Calculated gap between filled and empty levels and maximum atomic spin moment of point defects in crystals that contain tellurium

The table lists the gap between filled and empty levels and maximum atomic spin moment of 8 point defects in crystals that contain tellurium, as calculated with LAK in VASP. The crystal structures had been relaxed beforehand with r2SCAN.

| crystal | crystal structure | defect | gap between filled and empty levels (eV) | max. spin moment of an atom (μB) |
|---|---|---|---|---|
| InBi2SbTe4S2 | – | Bi-on-Te antisite (site 4 of 4), sheet, cell of 20 atoms | 0.240 | 0.28 |
| Li4Nb3Mn3Te2O16 | Cm | Mn-on-Li antisite (site 4 of 4), cell of 28 atoms | 0.406 | 4.50 |
| SrHfSb2Te2 | P4mm | Hf-on-Sb antisite, cell of 24 atoms | 0.000 | 0.38 |
| Mg3Te2Se | I-4m2 | Mg vacancy (next to 4 Te), cell of 29 atoms | 0.583 | 0.24 |
| SbTeCl | – | Sb vacancy, sheet, cell of 35 atoms | 0.355 | 0.20 |
| Cd2TeSe | Pmn2_1 | 12.5% Bi | 0.394 | 0.44 |
| MnBi2Te4 | – | 12.5% Sn, sheet | 0.000 | 4.37 |
| Mg4Te3Se | P-4m2 | P-doped, cell of 32 atoms | 0.820 | 0.32 |

The 3 crystals that contain selenium have a mean gap between filled and empty levels of 0.599 eV, against 0.200 eV for the remaining crystals. Across the table, the gap between filled and empty levels shows no clear dependence on the maximum atomic spin moment.